**Ionisation energy, minimum direct gap and electron affinity across films that contain bromine**

Below are ionisation energy, minimum direct gap and electron affinity of 6 films that contain bromine, calculated with PBE+D3(BJ) using Quantum ESPRESSO. The structures were relaxed with PBEsol beforehand.

```
crystal	crystal structure	film	ionisation energy (eV)	minimum direct gap (eV)	electron affinity (eV)
Li3Ag2Br5(001)	–	14 Å, Ag at the surface	4.8	3.0	3.733
Cs3I2Br(100)	Cmmm	12.6 Å	4.8	3.4	1.379
Li3Cu2Br5(001)	–	14 Å, Cu at the surface	4.8	1.7	3.957
Ca2SbBr(11-20)	P-6m2	7.9 Å	3.8	1.3	2.705
LiBr(001)	–	14 Å, Li at the surface	6.6	5.0	1.580
Na2Li3Br5(001)	–	14 Å, Na at the surface	6.1	4.7	1.391
```

The ionisation energy and the minimum direct gap tend to move together: higher ionisation energy, larger minimum direct gap.